The distance to the site's neighbours and change in volume per atom listed here for 14 point defects in crystals that contain zinc are calculated values. We obtained them with PET-OMat-S in UPET 0.3.1.

```
crystal,crystal structure,defect,mean distance to neighbours (Å),change in volume (%)
MgZnSi2N4,P2_1,12.5% C,1.818,1.969
MgZnO2,Cm,"Ga-doped, cell of 36 atoms",1.910,0.691
ZnGa2O4,spinel,"Ni-doped, cell of 28 atoms",2.000,-0.106
MgZn5O6,R3,"Cu-doped, cell of 24 atoms",2.009,-0.308
ZnGeN2,P3m1,"Sb-doped, cell of 36 atoms",2.120,2.642
MgZnCdO3,P3m1,"Cu-doped, cell of 24 atoms",2.198,0.145
Mg2Zn2BeS5,R3m,"As-doped, cell of 40 atoms",2.326,1.363
SrZnNF,P4/nmm,12.5% La,2.441,-0.826
ZnAlGaSe4,I-4,"In-doped, cell of 35 atoms",2.619,1.111
Zn2TeSe,R3m,"In-doped, cell of 28 atoms",2.763,2.399
Zn2TeS,R3m,"In-doped, cell of 28 atoms",2.799,2.670
ZnAl2,P-3m1,"Ga-doped, −3% biaxial strain in the (0001) plane, cell of 27 atoms",2.827,0.383
ZnAg2SiTe4,I-4,12.5% Sb,2.904,1.285
HfZn2,cubic Laves,"Mn-doped, cell of 24 atoms",3.045,-1.595
```

The distance to the site's neighbours and the change in volume per atom do not follow each other in any clear way here.